**Densities of states near the Fermi level in a set of crystals of space group P3m1**

Using LDA in GPAW 26.7.0, the densities of states near the Fermi level were calculated for 18 crystals of space group P3m1, and these values make up the table below. For the structures, I used geometries that had been relaxed earlier with r2SCAN. The mean atomic mass is included for comparison, and it is obtained from the chemical formula rather than from the calculations.

| crystal | mean atomic mass (u) | DOS within 0.2 eV of the Fermi level (states/eV per atom) |
|---|---|---|
| IrPbAsP | 126.33 | 0.41 |
| GaIn2Sb3 | 110.77 | 0.05 |
| Ni2Ir3RuSi3 | 97.71 | 0.69 |
| Ta4GeSnC4 | 96.32 | 0.29 |
| Ga3InSb2As2 | 89.67 | 0.04 |
| Al4Ir2Ru2Mo | 87.83 | 0.76 |
| Ge3Sn | 84.15 | 0.18 |
| HfTa2SiC4 | 77.06 | 0.20 |
| HfTaNb2N4 | 75.16 | 0.27 |
| HfTiPC | 67.34 | 0.60 |
| ZrMoCN | 53.30 | 0.76 |
| Ga3AsN2 | 52.02 | 0.11 |
| HfV2SiC4 | 44.56 | 0.68 |
| CoNiPdSi6 | 43.62 | 0.22 |
| TiMoN2 | 42.96 | 0.44 |
| AlB3Sb2N2 | 41.37 | 0.20 |
| AlMoN2 | 37.74 | 0.75 |
| TaSi4C5 | 35.33 | 0.30 |

A useful comparison is between Ni2Ir3RuSi3 and Ta4GeSnC4: their mean atomic mass is very similar at 97.71 u and 96.32 u, while their density of states near the Fermi level is clearly different at 0.69 states/eV per atom and 0.29 states/eV per atom. There is no clear link between the mean atomic mass and the density of states near the Fermi level in the data collected here. If the table is split into the 3 crystals that contain gallium and the others, the mean density of states near the Fermi level is 0.07 states/eV per atom for the first group and 0.45 states/eV per atom for the second.